Listed below are 13 point defects in crystals that contain tin together with their change in volume per atom and distance to the site's neighbours. These values were obtained from calculations with SevenNet-l3i5 performed in SevenNet 0.13.0.

| crystal | crystal structure | defect | change in volume (%) | mean distance to neighbours (Å) |
|---|---|---|---|---|
| Cu2HgSnTe4 | I-42m | 25% Pb | 7.67 | 3.0791 |
| Ag12Sn3Sb | Pmm2 | 8.33% Mg | 0.77 | 3.0387 |
| Au5Sn | R32 | V-doped, cell of 24 atoms | -2.57 | 2.8950 |
| Pd9Sn2Bi | P4/mmm | Zn-doped, cell of 24 atoms | -1.26 | 2.8345 |
| GeSn | P3m1 | 6.25% In, +1% biaxial strain in the (0001) plane | -0.13 | 2.7720 |
| SiGe2Sn | P3m1 | Bi-doped, cell of 36 atoms | 1.04 | 2.7478 |
| Ga4SnO8 | C2/m | 12.5% Cl | 7.28 | 2.6906 |
| Si4Ge3Sn | P3m1 | Sb-doped, cell of 32 atoms | 1.84 | 2.6129 |
| Si4SnC5 | R3m | P-doped, cell of 30 atoms | 3.22 | 2.2300 |
| SnGeSiC | P3m1 | Sb-doped, cell of 36 atoms | 0.37 | 2.2253 |
| Cd2GeSnO6 | R3 | Sb-doped, cell of 40 atoms | 2.42 | 2.0150 |
| Sr3Ti2SnO9 | P4/mmm | N-doped, cell of 30 atoms | 0.72 | 1.9839 |
| Hf2SiSnO8 | I-4m2 | Sb-doped, cell of 48 atoms | 0.02 | 1.8919 |

Among these crystals, Sb-doped Hf2SiSnO8 had the smallest distance to the site's neighbours (1.8919 Å) and Cu2HgSnTe4 with 25% Pb the largest (3.0791 Å). For these crystals, the distance to the site's neighbours was not a useful guide to the change in volume per atom, as the two showed no clear relation. Among the crystals in the table, 4 contain oxygen. Their mean distance to the site's neighbours was 2.1454 Å, while that of the others was 2.7150 Å.